# Computed density and longitudinal speed of sound across crystals of three elements

What follows is a table of density and longitudinal speed of sound for 7 crystals of three elements, computed with PET-OMat-S in UPET 0.3.1.

```
crystal      structure  density (g/cm³)  longitudinal speed of sound (km/s)
TaMoN2           P-6m2             12.1                                 7.1
WMo5N6            C2/m             10.3                                 7.9
HfTiC2            C2/m              9.1                                 7.0
Al5Cu4Au            Cm              6.6                                 5.2
NiCuSi    half-Heusler              6.2                                 5.1
SrNiGe3           I4mm              6.2                                 4.4
Ti3TaSi4          Pmm2              6.0                                 6.4
```

Of all entries, TaMoN2 shows the highest density, 12.1 g/cm³, and Ti3TaSi4 the lowest, 6.0 g/cm³. By and large, the density is higher for crystals whose longitudinal speed of sound is higher. Ti3TaSi4 goes against this: its longitudinal speed of sound is higher than that of NiCuSi (6.4 km/s against 5.1 km/s), yet its density is lower, 6.0 g/cm³ against 6.2 g/cm³.